# Band gap and formation energy computed for crystals that contain oxygen

Calculations with LDA in VASP yielded the band gap and formation energy of 7 crystals that contain oxygen, which are listed below. With LDA, calculated band gaps are typically lower than their measured counterparts.

| crystal | structure | band gap (eV) | formation energy (eV/atom) |
|---|---|---|---|
| MgCd3Pb2O8 | R-3m | 0.00 | -1.4642 |
| Ba3Sr3SnPbO2 | P-4m2 | 0.00 | -1.6193 |
| ScFeAsO | P4/nmm | 0.00 | -1.9426 |
| TiSnSeO2 | Pmm2 | 0.00 | -1.8210 |
| Mo2P2O | R-3m | 0.00 | -0.5412 |
| ZrSiGe2O8 | Immm | 2.57 | -2.6591 |
| NbAlSiGeO8 | I-4m2 | 3.42 | -2.7801 |

For most of the crystals, a larger band gap goes together with a lower formation energy. The formation energy ranges from -2.7801 eV/atom for NbAlSiGeO8 to -0.5412 eV/atom for Mo2P2O.